Each of the 6 crystals of two elements below is given with its density and elastic constant C44. These were calculated with PET-OMAD-S in UPET 0.3.1.

```
crystal	structure	density (g/cm³)	C44 (GPa)
CuSe	rock salt	7.38	9.9
Bi4Se3	R-3m	8.61	27.1
HfO2	P4_2/nmc	10.72	28.4
Al7In	P4/mmm	3.63	29.7
ScCu2	I4/mmm	6.56	60.1
CuRe	P4/mmm	15.81	123.4
```

Of these crystals, CuRe has the highest elastic constant C44, at 123.4 GPa. CuSe has the lowest elastic constant C44, at 9.9 GPa. Sorting these crystals by elastic constant C44 gives no clear order in density. The table can be split by whether the crystals contain copper. The 3 that do have a mean elastic constant C44 of 64.5 GPa. The others have a mean of 28.4 GPa.